I used GPAW with r2SCAN to calculate the maximum gap near the Fermi level and defect formation energy of the 14 point defects in crystals that contain gallium in this table.

```json
[
  {"crystal": "AlGaAg2Se4", "crystal structure": "I-4", "defect": "Ag-on-Al antisite, cell of 32 atoms", "max. gap near the Fermi level (eV)": 1.117, "defect formation energy (eV)": 3.515},
  {"crystal": "CsGaS2", "crystal structure": "C2/c", "defect": "S vacancy, cell of 31 atoms", "max. gap near the Fermi level (eV)": 2.726, "defect formation energy (eV)": 2.679},
  {"crystal": "Al3GaSbAs3", "crystal structure": "R3m", "defect": "Ga vacancy, cell of 31 atoms", "max. gap near the Fermi level (eV)": 0.877, "defect formation energy (eV)": 3.524},
  {"crystal": "Ga2Te5", "crystal structure": "I4/m", "defect": "H interstitial, cell of 29 atoms", "max. gap near the Fermi level (eV)": 1.147, "defect formation energy (eV)": 1.306},
  {"crystal": "Al2GaSb3", "crystal structure": "P3m1", "defect": "Ga-on-Al antisite (site 2 of 2), cell of 24 atoms", "max. gap near the Fermi level (eV)": 0.851, "defect formation energy (eV)": 0.083},
  {"crystal": "LiGaS2", "crystal structure": "Pna2_1", "defect": "Li-on-S antisite (site 1 of 2), cell of 32 atoms", "max. gap near the Fermi level (eV)": 1.484, "defect formation energy (eV)": 2.519},
  {"crystal": "GaCuTe2", "crystal structure": "I-42d", "defect": "Ga interstitial, cell of 33 atoms", "max. gap near the Fermi level (eV)": 0.465, "defect formation energy (eV)": 2.112},
  {"crystal": "Ga6SbAs5", "crystal structure": "Cm", "defect": "Sb-on-As antisite (site 3 of 5), cell of 24 atoms", "max. gap near the Fermi level (eV)": 0.507, "defect formation energy (eV)": 0.582},
  {"crystal": "Al4GaSb2As3", "crystal structure": "Imm2", "defect": "Al vacancy (next to 2 As and 2 Sb), cell of 29 atoms", "max. gap near the Fermi level (eV)": 0.561, "defect formation energy (eV)": 3.312},
  {"crystal": "AlGaIn2Sb4", "crystal structure": "P-4m2", "defect": "In-on-Ga antisite, cell of 32 atoms", "max. gap near the Fermi level (eV)": 0.527, "defect formation energy (eV)": -0.059},
  {"crystal": "Ga4In2SeS5", "crystal structure": "–", "defect": "S vacancy (site 1 of 5), sheet, cell of 35 atoms", "max. gap near the Fermi level (eV)": 0.964, "defect formation energy (eV)": 3.546},
  {"crystal": "AlGa2InAs4", "crystal structure": "Pm", "defect": "Al vacancy, cell of 31 atoms", "max. gap near the Fermi level (eV)": 0.514, "defect formation energy (eV)": 3.993},
  {"crystal": "Ga3In2As5", "crystal structure": "Imm2", "defect": "Ga interstitial, cell of 31 atoms", "max. gap near the Fermi level (eV)": 0.554, "defect formation energy (eV)": 2.904},
  {"crystal": "NaGaSe2", "crystal structure": "I4/mcm", "defect": "Se vacancy, cell of 31 atoms", "max. gap near the Fermi level (eV)": 1.619, "defect formation energy (eV)": 2.835}
]
```

Set side by side, the maximum gaps near the Fermi level and defect formation energies of these crystals show no clear pattern. I get the largest maximum gap near the Fermi level for the S vacancy in CsGaS2, at 2.726 eV, and the smallest maximum gap near the Fermi level for the Ga interstitial in GaCuTe2, at 0.465 eV. The 3 crystals that contain sulfur have a mean maximum gap near the Fermi level of 1.725 eV, the others one of 0.794 eV.

The defects are neutral, and their energies are for atoms exchanged with the pure elements.